**Table of mean nearest-neighbour distance and Young's modulus for crystals of space group R-3m**

Listed here are the mean nearest-neighbour distance and Young's modulus of 15 crystals of space group R-3m, each value calculated with PBEsol in the unnamed code.

```
crystal   mean nearest-neighbour distance (Å)  Young's modulus (GPa)
KYF4                                    2.288                  74.02
Na4HgAs2                                2.771                  27.58
Sc3S2                                   2.549                 121.99
LiAsSe2                                 2.697                  79.16
SrCa                                    4.019                  16.51
GePb4Te5                                3.148                  73.93
AlIn                                    3.053                  18.52
Sn2SeS3                                 2.597                  63.06
AlFe2Sn                                 2.486                 244.85
LiAlO2                                  1.961                 259.61
Nb2V3Mo                                 2.666                 175.81
Y4InN5                                  2.401                 265.24
TaCrC2                                  2.114                 470.69
ScGaN2                                  2.161                 330.27
CoW                                     2.622                 188.00
```

Of the crystals listed, SrCa has the largest mean nearest-neighbour distance (4.019 Å) and LiAlO2 the smallest mean nearest-neighbour distance (1.961 Å). I find that a higher Young's modulus usually goes with a smaller mean nearest-neighbour distance here. I note CoW and KYF4 as one departure from the rule. The Young's modulus of CoW (188.00 GPa) is higher than that of KYF4 (74.02 GPa), and still its mean nearest-neighbour distance, 2.622 Å, is larger than 2.288 Å. LiAsSe2 and Sn2SeS3 also go against the tendency: LiAsSe2 has the higher Young's modulus (79.16 GPa against 63.06 GPa), yet its mean nearest-neighbour distance is larger than that of Sn2SeS3 (2.697 Å against 2.597 Å). The crystals KYF4 and GePb4Te5 have nearly the same Young's modulus (74.02 GPa and 73.93 GPa), but their mean nearest-neighbour distance differs clearly: 2.288 Å against 3.148 Å.